Using the unnamed code and the PBE method, we computed the densities for 10 crystals of two elements, and the table gathers them in one place. The mean atomic mass was not computed in the calculations but derived from the formula.

| crystal | density (g/cm³) | mean atomic mass (u) |
|---|---|---|
| CsH5 (P6/mmm) | 3.4 | 22.99 |
| WC3 (Cu3Au type) | 10.6 | 54.97 |
| KC (P-62m) | 1.2 | 25.55 |
| AlCo (P6/mmm) | 4.9 | 42.96 |
| TaAl4 (Im-3m) | 4.2 | 57.78 |
| B3P (Pm-3m) | 1.4 | 15.85 |
| BiH (I4/mmm) | 10.1 | 104.99 |
| Ir2As (P6_3/mmc) | 16.8 | 153.12 |
| Na3H (Pmmm) | 1.0 | 17.49 |
| CO2 (Imma) | 2.2 | 14.67 |

Of all the crystals in the table, Ir2As has the highest density, at 16.8 g/cm³, and Na3H has the lowest, at 1.0 g/cm³. There is a general tendency in the table for a higher mean atomic mass to go along with a higher density.

The tendency does not hold everywhere. Compared with CO2, KC has a higher mean atomic mass (25.55 u against 14.67 u) but a lower density (1.2 g/cm³ against 2.2 g/cm³). Heavier atoms would normally point to a higher density, but KC is less dense than CO2 all the same. Its atoms simply take up more space, 35.9 Å³ each rather than 11.3 Å³.